Work function and density of states near the Fermi level for a set of films with (0001) faces

The table lists work function and density of states near the Fermi level for 9 films with (0001) faces, calculated with PBE in CP2K 2026.2. The crystal structures were relaxed with PBEsol beforehand.

<table>
<tr><th>crystal</th><th>crystal structure</th><th>film</th><th>work function (eV)</th><th>DOS within 0.2 eV of the Fermi level (states/eV per atom)</th></tr>
<tr><td>Al3Cu2(0001)</td><td>–</td><td>10 Å, Al at the surface</td><td>4.34</td><td>0.37</td></tr>
<tr><td>CuS(0001)</td><td>P6_3/mmc</td><td>5.4 Å</td><td>4.60</td><td>0.54</td></tr>
<tr><td>NbSi2(0001)</td><td>P6_422</td><td>4.4 Å</td><td>4.52</td><td>0.56</td></tr>
<tr><td>TaSi2(0001)</td><td>–</td><td>9 Å, Ta at the surface</td><td>4.31</td><td>0.74</td></tr>
<tr><td>PtRu2(0001)</td><td>–</td><td>13 Å, Pt at the surface</td><td>5.47</td><td>0.95</td></tr>
<tr><td>PdRu2(0001)</td><td>–</td><td>13 Å, Pd at the surface</td><td>5.00</td><td>1.03</td></tr>
<tr><td>Ta2Co9W(0001)</td><td>R-3m</td><td>18.4 Å</td><td>4.72</td><td>1.13</td></tr>
<tr><td>TaMo4(0001)</td><td>R-3m</td><td>4.6 Å</td><td>3.18</td><td>1.15</td></tr>
<tr><td>Mn3Sn(0001)</td><td>P6_3/mmc</td><td>4.2 Å</td><td>4.10</td><td>1.19</td></tr>
</table>

Of all entries, PtRu2(0001) shows the largest work function (5.47 eV) and TaMo4(0001) the smallest (3.18 eV). Sorting the entries by work function does not produce any clear trend in density of states near the Fermi level. Separating the 3 crystals that contain tantalum from the others gives mean work functions of 4.07 eV and 4.67 eV, respectively. Al3Cu2(0001) and TaSi2(0001) are nearly matched in work function, at 4.34 eV and 4.31 eV. Their density of states near the Fermi level values, 0.37 states/eV per atom and 0.74 states/eV per atom, are not.